Calculated lattice parameter a and density for crystals of space group P6_3/mcm that contain lead

The values in the table are computed ones: the lattice parameter a and density of 6 crystals of space group P6_3/mcm that contain lead, from r2SCAN runs in VASP. Unlike the other columns, the mean atomic mass needs no calculation. It follows from the formula.

| crystal | mean atomic mass (u) | a (Å) | density (g/cm³) |
|---|---|---|---|
| Sc5Pb3 | 106 | 8.52 | 7.22 |
| Zr5CdPb3 | 132 | 8.88 | 9.65 |
| Zr5ZnPb3 | 127 | 8.77 | 9.56 |
| La5Pb3 | 165 | 9.59 | 7.68 |
| La5AgPb3 | 158 | 9.84 | 8.06 |
| Y5Pb3 | 133 | 9.03 | 7.53 |

In the lattice parameter a column the two ends are La5AgPb3 and Sc5Pb3: La5AgPb3 has the largest lattice parameter a with 9.84 Å, and Sc5Pb3 the smallest lattice parameter a with 8.52 Å. Most crystals with a higher mean atomic mass also show a larger lattice parameter a, but this holds as a tendency rather than a rule. The tendency does not hold for La5Pb3 and La5AgPb3. The mean atomic mass of La5Pb3 is higher, 165 u compared with 158 u, but its lattice parameter a, 9.59 Å, is smaller than that of La5AgPb3, 9.84 Å. In Sc5Pb3 8.52 Å, Y5Pb3 9.03 Å, La5Pb3 9.59 Å a single element steps down its group while the rest stays the same. The lattice parameter a rises steadily along this series.